The table lists the mean nearest-neighbour distance, formation energy and density of 9 crystals of space group Pmm2, as calculated with PBEsol in VASP 6.6.1. Mean atomic masses are taken from the chemical formula and are not results of the calculations.

```
crystal     mean nearest-neighbour distance (Å)  formation energy (eV/atom)  mean atomic mass (u)  density (g/cm³)
LaGaPt2Ge                                2.6541                       -0.99                134.28            11.71
TaNb3Bi2P2                               2.6399                       -0.25                117.45            10.27
TaBe2SbAs4                               2.3426                        0.12                 77.55             5.94
InCu5                                    2.4968                        0.08                 72.09             9.08
NiPdSi2                                  2.3430                       -0.54                 55.32             7.23
NbMoCN                                   2.1841                       -0.73                 53.72             8.54
GaBAsN                                   1.8223                       -0.12                 42.37             5.25
KScSn2O6                                 2.0768                       -2.08                 41.75             5.13
KScZr2O6                                 2.0716                       -3.12                 36.25             4.25
```

Among the crystals listed, the mean nearest-neighbour distance is largest for LaGaPt2Ge at 2.6541 Å and smallest for GaBAsN at 1.8223 Å. A tendency is seen for the density to be higher in crystals whose mean nearest-neighbour distance is larger. An exception is TaBe2SbAs4: its mean nearest-neighbour distance is larger than that of NbMoCN (2.3426 Å against 2.1841 Å), yet its density is lower (5.94 g/cm³ against 8.54 g/cm³).